For 11 point defects in crystals that contain antimony, the distance to the site's neighbours and change in volume per atom were calculated at the MACE-MPA-0+D3(BJ) level in MACE. The results are tabulated below.

| crystal | crystal structure | defect | mean distance to neighbours (Å) | change in volume (%) |
|---|---|---|---|---|
| AlGa2SbP2 | P3m1 | Sn-doped, cell of 24 atoms | 2.58 | 3.128 |
| In3SbP2 | P3m1 | Te-doped, cell of 24 atoms | 2.89 | 2.461 |
| Sb2As2Te3Se3 | R3m | I-doped, cell of 30 atoms | 3.13 | 1.964 |
| Li3Sb | P6_3/mmc | 4.17% Mg | 2.91 | 0.800 |
| Bi2Sb2Te3Se3 | R3m | 11.1% I | 3.15 | 0.786 |
| BiSb3Te3S3 | R3m | Pb-doped, cell of 30 atoms | 2.94 | 0.700 |
| Al3SbAs2 | P3m1 | Sn-doped, cell of 24 atoms | 2.63 | 0.277 |
| GaSb | zinc blende | 3.7% Ta | 2.67 | 0.082 |
| Sb2S3 | R-3m | As-doped, −0.5% biaxial strain in the (0001) plane, cell of 35 atoms | 2.86 | -0.063 |
| Sb2Te2Se | R-3m | As-doped, cell of 65 atoms | 2.93 | -0.511 |
| Al2GaInSb4 | P-4m2 | 12.5% Ge | 2.56 | -2.081 |

Sn-doped AlGa2SbP2 came out with the largest change in volume per atom, 3.128 %. At the other end, Al2GaInSb4 with 12.5% Ge gave -2.081 %. No clear relation between the distance to the site's neighbours and the change in volume per atom was found in this table. Similar distance to the site's neighbours did not mean similar change in volume per atom here: Sn-doped AlGa2SbP2 and Al2GaInSb4 with 12.5% Ge had 2.58 Å and 2.56 Å, but 3.128 % and -2.081 %.